## Calculated bulk modulus, shear modulus, Poisson's ratio and linear thermal expansion coefficient at 300 K of crystals that contain phosphorus

I used VASP with PBEsol to calculate the bulk modulus, shear modulus, Poisson's ratio and linear thermal expansion coefficient at 300 K of 8 crystals that contain phosphorus, and the table lists the results.

| crystal | bulk modulus (GPa) | shear modulus (GPa) | Poisson's ratio | linear thermal expansion at 300 K (×10⁻⁶/K) |
|---|---|---|---|---|
| Y2PS (P4/mmm) | 98.30 | 66 | 0.2270 | 9.7 |
| Sc2SbP (P4/mmm) | 83.79 | 47 | 0.2617 | 12.9 |
| GaP (P4_2/mnm) | 77.79 | 34 | 0.3071 | 4.5 |
| AlIn3P4 (I-42m) | 71.48 | 35 | 0.2881 | 3.6 |
| GaIn3P4 (P-43m) | 70.64 | 36 | 0.2809 | 4.7 |
| Al3Sb2P (P3m1) | 60.75 | 32 | 0.2755 | 3.4 |
| GaIn2Sb2P (I-4m2) | 52.13 | 27 | 0.2807 | 5.6 |
| Li3P (P6_3/mmc) | 41.70 | 36 | 0.1645 | 21.2 |

A higher Poisson's ratio usually goes with a smaller linear thermal expansion coefficient at 300 K in this table. GaP does not fit this tendency: its Poisson's ratio is higher than that of Al3Sb2P (0.3071 against 0.2755), yet its linear thermal expansion coefficient at 300 K is larger (4.5 ×10⁻⁶/K against 3.4 ×10⁻⁶/K).